### The maximum gap near the Fermi level and defect formation energy of point defects in crystals that contain tin

The following table gives the calculated maximum gap near the Fermi level and defect formation energy of 12 point defects in crystals that contain tin. The calculations were carried out with PBE+D3(BJ) in VASP.

| crystal | crystal structure | defect | max. gap near the Fermi level (eV) | defect formation energy (eV) |
|---|---|---|---|---|
| SnPb2I4Br2 | P3m1 | Pb vacancy (next to 3 Br and 3 I), cell of 35 atoms | 2.0 | 3.83 |
| TiSnSe4 | P3m1 | Se-on-Ti antisite, cell of 24 atoms | 0.3 | 3.63 |
| TiSnS4 | P-3m1 | S vacancy (next to 3 Ti), cell of 23 atoms | 0.4 | 2.57 |
| PtSnS4 | P2/m | S vacancy (next to 2 Pt and 1 Sn), cell of 23 atoms | 0.3 | 2.15 |
| Sn4Se3S5 | Pm | Se-on-Sn antisite (site 3 of 4), cell of 24 atoms | 0.7 | 1.83 |
| PtSn3S8 | C2/m | S vacancy (site 3 of 4), cell of 23 atoms | 1.2 | 1.68 |
| ZrSnSe4 | P-3m1 | Se vacancy (site 1 of 4), cell of 35 atoms | 0.2 | 1.29 |
| HfSnSe2S2 | P3m1 | S interstitial, cell of 25 atoms | 0.5 | 0.96 |
| Hf3SnS8 | P-3m1 | H interstitial, cell of 37 atoms | 0.7 | 0.71 |
| ZrSn4S10 | P-3m1 | Sn interstitial, cell of 46 atoms | 0.4 | 0.63 |
| ZrSn2Se2S4 | P3m1 | Sn interstitial, cell of 37 atoms | 0.3 | 0.53 |
| MgZn2Sn3O6 | Pm | O interstitial, cell of 25 atoms | 1.2 | -2.99 |

Of all entries, the defect formation energy of the Pb vacancy in SnPb2I4Br2 is the highest, with 3.83 eV. The defect formation energy of the O interstitial in MgZn2Sn3O6 is the lowest, with -2.99 eV. No clear relation between the maximum gap near the Fermi level and the defect formation energy can be discerned in this table.

Energies are given for neutral defects. The pure elements serve as the reservoirs with which atoms are exchanged.